We take 10 crystals that contain phosphorus and compare their minimum direct gap, mean nearest-neighbour distance and density, calculated with PBE using VASP.

```
crystal,structure,minimum direct gap (eV),mean nearest-neighbour distance (Å),density (g/cm³)
CsPH2O4,P2_1,5.19,1.48,3.078
In2AsPO8,C2,2.47,1.72,4.349
Al5B2As5P2,R3m,0.38,2.29,3.502
Ga8AsP7,Cm,1.36,2.39,4.163
Al3InP4,Amm2,1.52,2.40,2.999
Al2GaAs2P,Cm,1.59,2.42,3.721
Al2Ga3As3P2,R3m,0.92,2.43,4.057
Ga3In2P5,I-4m2,0.92,2.45,4.288
GaSb2AsP2,Cm,0.58,2.50,4.256
NaSrIn3P4,P-43m,0.27,2.68,3.763
```

- The minimum direct gap spans from NaSrIn3P4, at 0.27 eV, to CsPH2O4, at 5.19 eV.
- On the whole, the crystals with a larger mean nearest-neighbour distance are the ones with a smaller minimum direct gap.
- Al2GaAs2P breaks this: its mean nearest-neighbour distance is larger than that of Al5B2As5P2, 2.42 Å against 2.29 Å, yet its minimum direct gap is larger, 1.59 eV against 0.38 eV.